Here are 7 crystals of space group I-42d that contain selenium with their lattice parameter c and minimum direct gap. These values come from r2SCAN+D3(BJ)-ATM calculations run in the unnamed code. The mean atomic mass is listed for reference. It is fixed by the composition, not computed.

```json
[
  {"crystal": "MgCdSe2", "mean atomic mass (u)": 73.66, "c (Å)": 12.04, "minimum direct gap (eV)": 2.2},
  {"crystal": "InAgSe2", "mean atomic mass (u)": 95.16, "c (Å)": 11.82, "minimum direct gap (eV)": 0.4},
  {"crystal": "GaCuSe2", "mean atomic mass (u)": 72.80, "c (Å)": 11.05, "minimum direct gap (eV)": 0.6},
  {"crystal": "AlCuSe2", "mean atomic mass (u)": 62.12, "c (Å)": 11.01, "minimum direct gap (eV)": 1.6},
  {"crystal": "GaAgSe2", "mean atomic mass (u)": 83.88, "c (Å)": 10.94, "minimum direct gap (eV)": 0.9},
  {"crystal": "LiGaSe2", "mean atomic mass (u)": 58.65, "c (Å)": 10.79, "minimum direct gap (eV)": 2.8},
  {"crystal": "CuBSe2", "mean atomic mass (u)": 58.07, "c (Å)": 9.64, "minimum direct gap (eV)": 1.7}
]
```

Lattice parameter c and mean atomic mass broadly move in the same direction in this set: a larger lattice parameter c tends to come with a higher mean atomic mass. For GaCuSe2 and GaAgSe2, the lattice parameter c is 11.05 Å and 10.94 Å, and the mean atomic mass is 72.80 u and 83.88 u. Here the crystal with the larger lattice parameter c has the lower mean atomic mass, against the tendency. Of all the entries, CuBSe2 has the smallest lattice parameter c (9.64 Å), while MgCdSe2 has the largest (12.04 Å). Averaged over the 3 crystals that contain copper, the lattice parameter c comes to 10.57 Å, compared with 11.40 Å for the remaining ones.